**Calculated mean nearest-neighbour distance and density for crystals of two elements**

We calculated the mean nearest-neighbour distance and density of 17 crystals of two elements with PBE, using Quantum ESPRESSO 7.5. The results are collected in the table. Unlike the other columns, the mean atomic mass followed directly from the formula.

| crystal | structure | mean atomic mass (u) | mean nearest-neighbour distance (Å) | density (g/cm³) |
|---|---|---|---|---|
| Au2P3 | C2/m | 97 | 2.2833 | 8.274 |
| FeMo3 | R-3m | 86 | 2.6592 | 9.667 |
| Li2Pd | R3m | 40 | 2.5978 | 4.226 |
| BaSe2 | C2/c | 98 | 2.7303 | 4.797 |
| LaSe | rock salt | 109 | 3.0532 | 6.356 |
| ScAl2 | cubic Laves | 33 | 2.8340 | 3.018 |
| Ni3Se2 | R32 | 67 | 2.3790 | 7.250 |
| CO2 | P3_121 | 15 | 1.4044 | 3.299 |
| Ge5Pb | C2/m | 95 | 2.5436 | 5.903 |
| Mg3Be | P6_3/mmc | 20 | 2.8787 | 1.831 |
| Sr4Bi3 | I-43d | 140 | 3.4155 | 6.106 |
| Hf2Hg | I4/mmm | 186 | 3.0672 | 14.084 |
| SiSn7 | P-43m | 107 | 2.7506 | 5.200 |
| BaGe | Cmcm | 105 | 3.0685 | 5.181 |
| BaSb2 | P6/mmm | 127 | 3.2700 | 5.754 |
| BeNi | CsCl type | 34 | 2.2625 | 6.305 |
| Cr2Al | I4/mmm | 44 | 2.4650 | 5.742 |

As a tendency, a larger mean nearest-neighbour distance went with a higher mean atomic mass in this table. An exception to this was found in Mg3Be compared with Au2P3: 2.8787 Å against 2.2833 Å for the mean nearest-neighbour distance, which is larger for Mg3Be, but 20 u against 97 u for the mean atomic mass, which is lower for Mg3Be. Hf2Hg and BaGe had nearly the same mean nearest-neighbour distance (3.0672 Å and 3.0685 Å) but clearly different mean atomic masses (186 u and 105 u). Sr4Bi3 came out with the largest mean nearest-neighbour distance, 3.4155 Å, while CO2 had the smallest mean nearest-neighbour distance, 1.4044 Å. Densities calculated with PBE are usually slightly too low, because its volumes are slightly larger than measured.